The formation energy, c-axis product of resistivity and mean free path, c-axis Drude plasma energy and Fermi velocity shown here were calculated for 8 crystals of space group P-6m2 with the unnamed plane-wave code at the r2SCAN level.

| crystal | formation energy (eV/atom) | c-axis product of resistivity and mean free path (×10⁻¹⁶ Ω m²) | c-axis Drude plasma energy (eV) | mean Fermi velocity (×10⁵ m/s) |
|---|---|---|---|---|
| AuPd2Sn | -0.21 | 14.26 | 5.7 | 7.1 |
| RhRu3 | -0.01 | 7.65 | 6.3 | 5.7 |
| BaAlSi | -0.47 | 45.88 | 2.3 | 4.7 |
| Mo2GeC | 0.00 | 10.00 | 5.1 | 4.6 |
| ZrWSi2 | -0.21 | 12.17 | 4.8 | 4.2 |
| W2SiB | -0.01 | 8.38 | 5.6 | 3.9 |
| LaZnAl | -0.44 | 10.28 | 4.1 | 3.5 |
| HfNbC2 | -0.27 | 19.10 | 3.2 | 3.2 |

In general, the c-axis product of resistivity and mean free path decreases as the formation energy increases, though not in every case. The trend does not always hold. AuPd2Sn has a higher formation energy than LaZnAl (-0.21 eV/atom against -0.44 eV/atom), yet its c-axis product of resistivity and mean free path is larger: 14.26 ×10⁻¹⁶ Ω m² compared with 10.28 ×10⁻¹⁶ Ω m².